Calculated minimum direct gap, density and volume per atom of crystals of space group Amm2

Calculated values of the minimum direct gap, density and volume per atom are reported for 9 crystals of space group Amm2. VASP was used throughout, with r2SCAN as the method. The mean atomic mass in the table is not a result of the calculations but follows directly from the chemical formula.

<table>
<tr><th>crystal</th><th>minimum direct gap (eV)</th><th>density (g/cm³)</th><th>mean atomic mass (u)</th><th>volume per atom (Å³)</th></tr>
<tr><td>Zr3GeO8</td><td>3.355</td><td>5.9</td><td>39.52</td><td>11.08</td></tr>
<tr><td>VTlF8</td><td>2.659</td><td>5.1</td><td>40.73</td><td>13.33</td></tr>
<tr><td>TlSbF8</td><td>2.182</td><td>5.8</td><td>47.81</td><td>13.74</td></tr>
<tr><td>Ba3SrHf2O8</td><td>4.153</td><td>7.2</td><td>70.33</td><td>16.25</td></tr>
<tr><td>NbSn2BiO6</td><td>2.778</td><td>6.4</td><td>63.53</td><td>16.58</td></tr>
<tr><td>Si15Ge</td><td>0.891</td><td>2.5</td><td>30.87</td><td>20.26</td></tr>
<tr><td>AlIn3SbP3</td><td>0.666</td><td>4.6</td><td>73.27</td><td>26.52</td></tr>
<tr><td>Ag2PtI3Br</td><td>0.830</td><td>6.6</td><td>124.49</td><td>31.15</td></tr>
<tr><td>KSnI2Br</td><td>0.729</td><td>3.5</td><td>98.30</td><td>46.27</td></tr>
</table>

The largest minimum direct gap in the table is found for Ba3SrHf2O8 (4.153 eV), and the smallest for AlIn3SbP3 (0.666 eV). In most cases, the volume per atom is smaller where the minimum direct gap is larger. A deviation is observed for Ba3SrHf2O8 compared with VTlF8. Its minimum direct gap is larger (4.153 eV against 2.659 eV), but its volume per atom (16.25 Å³) is larger than that of VTlF8 (13.33 Å³). For the 3 crystals that contain oxygen, the minimum direct gap averages 3.429 eV, against 1.326 eV for all other entries.